This table gives the distance to the site's neighbours, maximum atomic spin moment, change in volume per atom and gap between filled and empty levels of 8 point defects in crystals that contain fluorine, as obtained from PBEsol calculations carried out in GPAW.

```
crystal  crystal structure                      defect  mean distance to neighbours (Å)  max. spin moment of an atom (μB)  change in volume (%)  gap between filled and empty levels (eV)
Cs2PdF6              Fm-3m  Au-doped, cell of 36 atoms                             2.04                              0.42                   0.8                                       0.5
SnF2              P4_12_12  In-doped, cell of 24 atoms                             2.19                              0.29                  −1.5                                       0.4
BaIF                P4/nmm                     12.5% S                             3.87                              0.42                  −1.2                                       0.3
SrClF               P4/nmm                     12.5% O                             2.48                              0.43                   0.7                                       0.2
CsMgF3    cubic perovskite                      25% In                             2.31                              0.32                   7.5                                       0.0
BaSr3F8               C2/m                    16.7% Sc                             2.34                              0.59                  −3.6                                       0.0
RbMnF3    cubic perovskite  Fe-doped, cell of 40 atoms                             2.08                              4.38                  −0.7                                       0.0
AlF3                  Cmcm  Cd-doped, cell of 24 atoms                             2.12                              0.18                   4.2                                       0.0
```

For these crystals, the gap between filled and empty levels and the maximum atomic spin moment appear to vary independently of each other.